## Calculated substitution energy and distance to the site's neighbours for point defects in crystals that contain calcium

The following table gives the substitution energy and distance to the site's neighbours for 13 point defects in crystals that contain calcium. These values come from HSE06 calculations carried out in the unnamed plane-wave code.

| crystal | crystal structure | defect | substitution energy (eV) | mean distance to neighbours (Å) |
|---|---|---|---|---|
| CaTa4O11 | P6_322 | V-doped, cell of 32 atoms | 2.86 | 1.917 |
| Ca2Ga2O5 | Ima2 | S-doped, cell of 36 atoms | 3.89 | 2.261 |
| CaF2 | fluorite | Cd-doped, cell of 48 atoms | 5.28 | 2.359 |
| CaWO4 | I4_1/a | Mg-doped, cell of 24 atoms | 2.31 | 2.361 |
| CaNiGe | P4/nmm | Ga-doped, cell of 24 atoms | 0.29 | 2.435 |
| CaAu2Ge2 | I4/mmm | Al-doped, cell of 25 atoms | -0.42 | 2.528 |
| Ca3Zn2Cu2P4 | P-3m1 | Sb-doped, cell of 33 atoms | 0.88 | 2.528 |
| CaP | P-62m | Sb-doped, cell of 72 atoms | 0.76 | 2.579 |
| CaRu4Sn6 | I-42m | Al-doped, cell of 33 atoms | 0.38 | 2.633 |
| SrCa4O5 | C2/m | S-doped, cell of 30 atoms | 2.86 | 2.655 |
| Ca3As2P | P-62m | La-doped, cell of 36 atoms | -0.43 | 3.005 |
| CaAl2Ni3 | P6/mmm | Sr-doped, cell of 36 atoms | 0.46 | 3.214 |
| Sr2Ca2BiSbO | I4mm | As-doped, cell of 35 atoms | -0.54 | 3.293 |

Crystals with a higher substitution energy tend to have a smaller distance to the site's neighbours. Compared with Ga-doped CaNiGe, S-doped SrCa4O5 has a higher substitution energy (2.86 eV against 0.29 eV) but a larger distance to the site's neighbours (2.655 Å against 2.435 Å), contrary to the trend. Of the crystals in the table, Cd-doped CaF2 has the highest substitution energy (5.28 eV) and As-doped Sr2Ca2BiSbO the lowest substitution energy (-0.54 eV).

All defects are treated as neutral, with energies given for atoms exchanged with the pure elements.